### Bulk modulus, lattice parameter a, density and maximum zone-centre phonon frequency without LO shift of crystals of space group Cmmm

For 16 crystals of space group Cmmm, the table gives the bulk modulus, lattice parameter a, density and maximum zone-centre phonon frequency without LO shift as calculated with rigid-ion Morse in LAMMPS.

```
crystal     bulk modulus (GPa)   a (Å)  density (g/cm³)  max. phonon at Γ, no LO shift (cm⁻¹)
Sr3ZrTi2O9              171.43  5.6181            5.114                                   998
SiGe2SnO8               264.99  6.2426            5.966                                   969
TiSiGe2O8               270.06  6.2423            5.144                                   968
TiSiO4                  267.86  6.1230            4.134                                   953
Zr2TiSiO8               265.97  6.3902            4.840                                   946
SnSiO4                  259.27  6.1386            5.787                                   939
Sr3ZrSn2O9              163.15  5.7896            5.908                                   933
SiGeSn2O8               253.55  6.2855            6.229                                   932
ZrTi3O8                 234.14  6.4944            4.546                                   918
ZrSnO4                  236.41  6.7782            6.121                                   895
Zr2Sn3O10               230.75  6.7812            6.287                                   894
GeSn3O8                 229.17  6.5835            6.830                                   890
SrCaZr2O6               169.77  8.1194            4.909                                   880
BaSr2Ti3O9              166.52  5.5906            5.391                                   725
MgZnO2                  121.33  7.7096            4.081                                   702
Ba3Ti2SnO9              159.57  5.7024            6.452                                   696
```

At the top of the range of bulk modulus is TiSiGe2O8 with 270.06 GPa. At the bottom is MgZnO2 with 121.33 GPa. On the whole, the maximum zone-centre phonon frequency without LO shift is higher where the bulk modulus is higher. The tendency does not hold for SnSiO4 and Sr3ZrTi2O9: SnSiO4 has the higher bulk modulus, 259.27 GPa against 171.43 GPa, but a lower maximum zone-centre phonon frequency without LO shift, 939 cm⁻¹ against 998 cm⁻¹. The 6 crystals that contain silicon have a mean bulk modulus of 263.62 GPa. For the others, the mean is 188.22 GPa.